### Band gap, formation energy and volume per atom in crystals that contain potassium

The band gap, formation energy and volume per atom of 8 crystals that contain potassium follow. They were calculated with the unnamed code, using PBEsol. The mean atomic mass is not a calculated result. It follows from the formula.

| crystal | structure | band gap (eV) | mean atomic mass (u) | formation energy (eV/atom) | volume per atom (Å³) |
|---|---|---|---|---|---|
| KNbO3 | cubic perovskite | 1.5 | 36 | −2.5949 | 12.671 |
| KLaTiO4 | P4/nmm | 2.4 | 41 | −3.0698 | 13.953 |
| KBiF4 | Cmmm | 3.2 | 54 | −2.5035 | 20.370 |
| KIn2TlC2 | P-6m2 | 0.0 | 83 | 0.8468 | 21.187 |
| K2Mg3Ga3 | R3m | 0.0 | 45 | 0.1324 | 22.919 |
| KIn2Cl3 | Immm | 2.0 | 63 | −1.1730 | 30.764 |
| KAlTe2 | I4/mcm | 1.6 | 80 | −0.7635 | 31.110 |
| RbKCuBr4 | I-4m2 | 0.2 | 73 | −1.1223 | 36.513 |

- The highest formation energy belongs to KIn2TlC2, at 0.8468 eV/atom. The lowest formation energy belongs to KLaTiO4, at −3.0698 eV/atom.
- In most cases a larger band gap goes with a lower formation energy. This is a tendency, not a law.
- Compare KIn2Cl3 and KNbO3. The band gap of KIn2Cl3 is larger: 2.0 eV against 1.5 eV. But its formation energy is higher: −1.1730 eV/atom against −2.5949 eV/atom.

The calculations describe each crystal but not its preparation. Some of these crystals are purely theoretical.